We calculated the volume per atom and density of 16 crystals that contain oxygen with PET-OMAD-S, using UPET. The results are shown in the table below. We should keep in mind that the mean atomic mass is not a calculated result. It is simply read off from the formula.

```
crystal	structure	volume per atom (Å³)	density (g/cm³)	mean atomic mass (u)
HfSi2GeO8	Pm	9.3	6.5	36.27
MgO	NiAs type	9.6	3.5	20.15
RhO2	rutile	10.3	7.3	44.97
Ga3In5O12	P1	11.1	7.3	48.76
Sc3Zn2Ga3CdO12	Cm	11.5	5.3	37.10
ScAlBi2O6	P4/mmm	11.8	8.2	58.59
SrTi2PbO6	Fm-3m	11.9	6.8	48.65
Sr2Cu3O5	Immm	12.2	6.1	44.59
In6MoO12	R-3	12.3	6.9	51.41
LaNbO4	P-4m2	12.6	6.5	49.30
RbLiTa2O6	Pmm2	12.7	7.2	55.03
Mg2ZnCdO4	Amm2	13.5	4.5	36.30
WSeO6	P6/mmm	13.7	5.4	44.85
CrW2O9	Cmmm	14.3	5.5	46.97
CaHgO2	R-3m	17.0	6.7	68.17
ZrSi2GeO8	P3m1	20.8	2.3	29.00
```

The density and the mean atomic mass tend to go together here. In most cases, a crystal whose density is higher also has a mean atomic mass that is higher, although there can be exceptions. We can see an exception when we compare RhO2 with CaHgO2. RhO2 has the higher density (7.3 g/cm³ against 6.7 g/cm³), and yet its mean atomic mass of 44.97 u is lower than the 68.17 u of CaHgO2. Let us look at the reason CaHgO2 is less dense than RhO2. Its atoms are heavier on average, which on its own would raise the density. However, they also take up more room (17.0 Å³ against 10.3 Å³ per atom), and because density is mean atomic mass over volume per atom, the larger volume outweighs the extra mass. A second exception appears when we compare HfSi2GeO8 with WSeO6. The density of HfSi2GeO8 is 6.5 g/cm³, against 5.4 g/cm³ for WSeO6, yet its mean atomic mass of 36.27 u is lower than the 44.85 u of WSeO6. At first it may seem odd that WSeO6 is less dense than HfSi2GeO8 while having heavier atoms. The explanation lies in the space each atom occupies: 13.7 Å³ in WSeO6 against 9.3 Å³ in HfSi2GeO8. Since density is mean atomic mass over volume per atom, this is enough to make WSeO6 the less dense crystal. The crystal with the highest density is ScAlBi2O6 (8.2 g/cm³), and the one with the lowest density is ZrSi2GeO8 (2.3 g/cm³). Looking only at the density, we could hardly tell SrTi2PbO6 (6.8 g/cm³) from CaHgO2 (6.7 g/cm³). Their mean atomic mass, however, is clearly different, with 48.65 u for SrTi2PbO6 and 68.17 u for CaHgO2.

We should add that whether every one of these crystals can be made is not something these calculations reveal. Some of them are only on paper.